### Calculated minimum optical phonon frequency, lattice parameter c, density and volume per atom of crystals of space group I-42m that contain sulfur

Each row is one of 9 crystals of space group I-42m that contain sulfur, and the columns give its minimum optical phonon frequency, lattice parameter c, density and volume per atom as calculated with MACE-MPA-0 using MACE.

\begin{tabular}{lrrrr}
\hline
crystal & min. optical phonon at Γ (cm⁻¹) & c (Å) & density (g/cm³) & volume per atom (Å³) \\
\hline
Cu2PS4 & 88.29 & 9.2691 & 3.472 & 19.6 \\
ScGaCu2S4 & 66.20 & 10.5294 & 3.782 & 20.3 \\
Cu2HgGeS4 & 41.60 & 10.5776 & 5.346 & 20.5 \\
Zr2HfTiS8 & -36.17 & 12.8683 & 4.459 & 20.6 \\
Mg2AlCuS4 & 81.71 & 10.9822 & 2.651 & 20.9 \\
GaTlCu2S4 & 62.20 & 10.8369 & 5.245 & 21.0 \\
HfAu4S4 & -39.93 & 11.9568 & 8.795 & 23.0 \\
ZrAu4S4 & -35.74 & 11.9329 & 8.051 & 23.1 \\
ZnAu2SnS4 & -27.29 & 11.6821 & 6.328 & 23.2 \\
\hline
\end{tabular}

The highest minimum optical phonon frequency in the table belongs to Cu2PS4 (88.29 cm⁻¹), the lowest to HfAu4S4 (−39.93 cm⁻¹). As a rule, the larger the lattice parameter c, the lower the minimum optical phonon frequency, though not without exceptions. One pair that goes against it is Mg2AlCuS4 (lattice parameter c 10.9822 Å, minimum optical phonon frequency 81.71 cm⁻¹) and Cu2HgGeS4 (lattice parameter c 10.5776 Å, minimum optical phonon frequency 41.60 cm⁻¹). Mg2AlCuS4 has the larger lattice parameter c, yet its minimum optical phonon frequency is higher. The 5 crystals that contain copper have a mean minimum optical phonon frequency of 68.00 cm⁻¹, the others one of −34.78 cm⁻¹. Negative entries here are imaginary frequencies written as negative numbers. Each one shows that the structure is not stable in this form.